We start from 12 films that contain nitrogen. For each of them the table gives the ionisation energy, electron affinity and band gap, calculated at the HSE06@PBE level with GPAW. We did not relax the structures again, since they had already been relaxed with PBE.

| crystal | crystal structure | film | ionisation energy (eV) | electron affinity (eV) | band gap (eV) |
|---|---|---|---|---|---|
| BaSiN2(001) | Cmce | 11.5 Å | 3.966 | 1.01 | 3.0 |
| CaCN2(11-20) | R-3m | 3.7 Å | 6.229 | 1.64 | 4.6 |
| YAlGaN3(100) | P2_1 | 10.2 Å | 4.585 | 1.65 | 2.9 |
| TaNO(010) | P2_1/c | 7.6 Å | 4.067 | 2.27 | 1.8 |
| LiPN2(110) | I-42d | 6.4 Å | 6.899 | 2.43 | 4.5 |
| Y2Si3N4O3(100) | P-42_1m | 7.6 Å | 5.165 | 2.51 | 2.7 |
| Al5GaN6(10-10) | P31m | 14.1 Å | 6.768 | 2.61 | 4.2 |
| LiZnN(110) | half-Heusler | 8.7 Å | 4.794 | 3.33 | 1.5 |
| AlGa2P2N(010) | – | 7 Å, P at the surface | 6.049 | 3.50 | 2.5 |
| Al2InN3(11-20) | P3m1 | 6.5 Å | 6.172 | 3.92 | 2.2 |
| B2PN(11-20) | R3m | 8.7 Å | 5.276 | 4.09 | 1.2 |
| Ga2InN3(010) | Cm | 10.0 Å | 6.011 | 4.31 | 1.7 |

No crystal in the table exceeds Ga2InN3(010) in electron affinity (4.31 eV), and none falls below BaSiN2(001) (1.01 eV). Crystals with a larger electron affinity mostly have a smaller band gap, although this is a tendency rather than a strict rule.

Compare Al5GaN6(10-10) with TaNO(010). Although Al5GaN6(10-10) has the larger electron affinity of the two (2.61 eV against 2.27 eV), its band gap of 4.2 eV is larger than the 1.8 eV of TaNO(010). With an electron affinity of 1.64 eV and 1.65 eV, CaCN2(11-20) and YAlGaN3(100) are almost alike in this respect. Their band gap is not: 4.6 eV against 2.9 eV.